Longitudinal speed of sound, Debye temperature and Poisson's ratio of crystals of space group P-3m1: calculated values

Below are 15 crystals of space group P-3m1. Their longitudinal speed of sound, Debye temperature and Poisson's ratio were computed at the LDA level with GPAW.

```
crystal,longitudinal speed of sound (km/s),elastic Debye temperature (K),Poisson's ratio
TaNbC2,7.07,587,0.268
Y3C2Br,5.59,408,0.242
BaMg2Sb2,4.13,257,0.234
TaMoC2,7.30,633,0.251
Be2CuAs2,5.24,365,0.334
Mg2SnS3,5.89,411,0.268
LiAuSn2,2.81,176,0.317
BaMg2Bi2,3.38,204,0.240
Cd2SnS3,4.64,292,0.319
LiMg2Ag3,4.09,263,0.345
CdPb2Se3,3.45,200,0.326
Y3AgIr2,4.21,256,0.342
BaMg2As2,4.85,326,0.215
HfTaC2,6.20,521,0.245
Sc3Ag2Ir,4.59,276,0.362
```

The highest longitudinal speed of sound in the table belongs to TaMoC2, at 7.30 km/s. The lowest belongs to LiAuSn2, at 2.81 km/s. A tendency appears when we sort by the longitudinal speed of sound. As the longitudinal speed of sound becomes higher, the Debye temperature mostly becomes higher. An exception to the trend: Y3AgIr2 has a higher longitudinal speed of sound than LiMg2Ag3 (4.21 km/s against 4.09 km/s), but a lower Debye temperature (256 K against 263 K). Take BaMg2As2 4.85 km/s, BaMg2Sb2 4.13 km/s, BaMg2Bi2 3.38 km/s. From one member to the next, a single element is replaced by the one below it in its group. Each step decreases the longitudinal speed of sound.